Table of volume per atom, effective electron mass, band gap and density for crystals of three elements

This table gives the volume per atom, effective electron mass, band gap and density of 15 crystals of three elements. The values come from PBE+D3(BJ) calculations run in SIESTA.

| crystal | structure | volume per atom (Å³) | electron mass (mₑ) | band gap (eV) | density (g/cm³) |
|---|---|---|---|---|---|
| Mg4H5F3 | Imm2 | 10.493 | 0.533 | 4.424 | 2.100 |
| Si2CN4 | Aea2 | 13.124 | 0.853 | 4.173 | 2.245 |
| Al3InO6 | Cm | 10.690 | 0.340 | 2.915 | 4.532 |
| Si3Ge3N8 | R3 | 10.623 | 0.367 | 2.905 | 4.625 |
| MgSnO2 | P2_1/m | 16.092 | 0.660 | 1.691 | 4.515 |
| AlInP2 | P-4m2 | 22.985 | 0.313 | 1.627 | 3.680 |
| MgZn2O3 | I-4m2 | 12.054 | 0.229 | 1.587 | 4.662 |
| MgZn3O4 | Amm2 | 12.621 | 0.229 | 1.475 | 4.678 |
| Ga2SeS | R3m | 23.335 | 0.144 | 1.093 | 4.456 |
| SiSnC2 | P6_3mc | 13.287 | 0.312 | 1.080 | 5.337 |
| ZnIn2Se4 | Ama2 | 27.061 | 0.097 | 0.746 | 5.355 |
| Mg2SbCl | R3m | 24.858 | 0.322 | 0.646 | 3.437 |
| AlGa4As5 | R3m | 23.419 | 0.036 | 0.576 | 4.825 |
| CuAg2Br3 | P-3m1 | 22.037 | 0.189 | 0.372 | 6.518 |
| K5Sr2As3 | I4/mmm | 34.884 | 0.150 | 0.364 | 2.835 |

- A larger band gap tends to go with a smaller volume per atom. The rule does not hold for every pair.
- MgSnO2 and MgZn3O4 go against this tendency. MgSnO2 has the larger band gap of the two (1.691 eV against 1.475 eV). Yet its volume per atom is larger (16.092 Å³ against 12.621 Å³).
- The largest volume per atom in the table belongs to K5Sr2As3, at 34.884 Å³. The smallest belongs to Mg4H5F3, at 10.493 Å³.